### Crystals of space group R-3 that contain selenium: computed transverse speed of sound, longitudinal speed of sound and Young's modulus

PBEsol calculations with VASP were performed for 12 crystals of space group R-3 that contain selenium, and the resulting transverse speed of sound, longitudinal speed of sound and Young's modulus are given in the table.

```
crystal     transverse speed of sound (km/s)  longitudinal speed of sound (km/s)  Young's modulus (GPa)
Mg6TeSeO12                             4.213                                 7.5                 189.45
MgSnSe3                                2.020                                 4.1                  56.71
MgTiSe3                                2.398                                 4.6                  71.67
Zn3CdSe8                               2.093                                 4.1                  71.16
ZnCd3Se8                               1.872                                 3.8                  58.42
TeSeO6                                 4.376                                 6.7                 254.30
AlInSe3                                2.137                                 4.4                  67.60
MgGeSe3                                2.073                                 4.3                  57.60
Mg6WSeO12                              4.026                                 7.2                 195.25
MgHfSe3                                2.153                                 4.1                  75.66
MgSiSe3                                2.636                                 4.9                  82.41
Mg3SeO6                                4.546                                 7.9                 208.12
```

A higher longitudinal speed of sound is generally accompanied by a higher transverse speed of sound, although the trend is not strict. This tendency is not followed by MgGeSe3 and MgHfSe3. Although the longitudinal speed of sound of MgGeSe3 is higher (4.3 km/s against 4.1 km/s), its transverse speed of sound of 2.073 km/s is lower than the 2.153 km/s of MgHfSe3.